Values of Poisson's ratio and volume per atom across crystals of two elements

For this entry we calculated the Poisson's ratio and volume per atom of 6 crystals of two elements, using SOGGA as implemented in VASP 6.6.1.

```
crystal	structure	Poisson's ratio	volume per atom (Å³)
HgSe	wurtzite	0.38	28.7
HgS	wurtzite	0.38	25.2
InAs	rock salt	0.33	22.2
ZrSe	NiAs type	0.24	19.1
HfSe	NiAs type	0.22	18.4
Nb3W	Fm-3m	0.39	16.8
```

No crystal in the table has a volume per atom above that of HgSe (28.7 Å³) or below that of Nb3W (16.8 Å³). Do not look for a trend between the Poisson's ratio and the volume per atom here, because the table does not show one.